This report covers 6 crystals that contain hydrogen. For each of them I calculated the band gap, Debye temperature, elastic constant C12 and elastic constant C11 with PBEsol in VASP, and the table gives the values. I should add that these calculations say nothing about whether every one of these crystals can be made. Some exist only on paper.

| crystal | band gap (eV) | elastic Debye temperature (K) | C12 (GPa) | C11 (GPa) |
|---|---|---|---|---|
| Li2PtH4 (I4/mmm) | 1.708 | 272 | 9 | 94.4 |
| Sc3GaH12 (R-3m) | 0.992 | 313 | 18 | 46.6 |
| BaGaSiH (P3m1) | 0.441 | 355 | 26 | 135.3 |
| CaGaSnH (P3m1) | 0.211 | 318 | 36 | 119.0 |
| CdAgHCO3 (P-6m2) | 1.564 | 212 | 92 | 111.0 |
| NbH2 (fluorite) | 0.000 | 590 | 144 | 290.1 |

- Among these results, NbH2 has the smallest band gap (0.000 eV) and Li2PtH4 the largest band gap (1.708 eV).
- As far as I can see, the Debye temperature tends to run against the band gap: where the band gap is larger, the Debye temperature is usually lower.
- The trend does not hold for Li2PtH4 and CdAgHCO3. Although the band gap of Li2PtH4 is larger (1.708 eV compared with 1.564 eV), its Debye temperature of 272 K is higher than the 212 K of CdAgHCO3.